This entry lists 11 elemental crystals together with their volume per atom and elastic constant C11, which I obtained from LDA calculations in CP2K.

| crystal | structure | volume per atom (Å³) | C11 (GPa) |
|---|---|---|---|
| Te | P3_221 | 32.1 | 60 |
| As | R-3m | 20.5 | 166 |
| Se | P3_221 | 23.1 | 53 |
| Ag | fcc | 16.3 | 162 |
| Sn | diamond | 33.0 | 72 |
| Sb | Pm-3m | 28.4 | 160 |
| Mn | fcc | 10.1 | 475 |
| As | bcc | 17.9 | 136 |
| Se | P3_121 | 23.1 | 54 |
| Te | P3_121 | 32.1 | 59 |
| V | bcc | 12.5 | 317 |

- Sn has the largest volume per atom in the table, 33.0 Å³, and Mn the smallest, 10.1 Å³.
- Where the volume per atom is larger, the elastic constant C11 tends to be lower, with some exceptions.
- Compare Sn with Se (P3_221): the first has the larger volume per atom (33.0 Å³ against 23.1 Å³) and still the higher elastic constant C11 (72 GPa against 53 GPa).